For 12 crystals that contain indium, the table gives the minimum direct gaps as calculated with PBEsol in FLEUR MaX-R8.1. Before these calculations, the crystal structures are relaxed with LDA. The mean atomic mass follows from the formula alone and is not a result of the calculations.

```
crystal     structure  minimum direct gap (eV)  mean atomic mass (u)
InAlSb2         P-4m2                     0.63                    96
In2AsP          P-4m2                     0.19                    84
Ga2InAs2P        P3m1                     0.18                    73
Al3In3As5P       P3m1                     0.59                    69
GaInP2          P-4m2                     1.03                    62
In3BN4           P3m1                     0.25                    51
Y6ScInN8         C2/m                     0.65                    50
Y6AlInN8         C2/m                     0.81                    49
ScInO3       P6_3/mmc                     2.49                    42
Sc2InN3          C2/m                     1.01                    41
Sc3AlIn2N6       C2/m                     0.88                    40
Sc4InN5          R-3m                     1.32                    36
```

- The minimum direct gap ranges from 0.18 eV for Ga2InAs2P to 2.49 eV for ScInO3.
- The data show a broad trend in which the minimum direct gap is smaller where the mean atomic mass is higher.
- The tendency does not hold for GaInP2 and Y6AlInN8. With a mean atomic mass of 62 u, GaInP2 exceeds Y6AlInN8 (49 u) in this respect, but its minimum direct gap of 1.03 eV is larger than that of Y6AlInN8, which is 0.81 eV.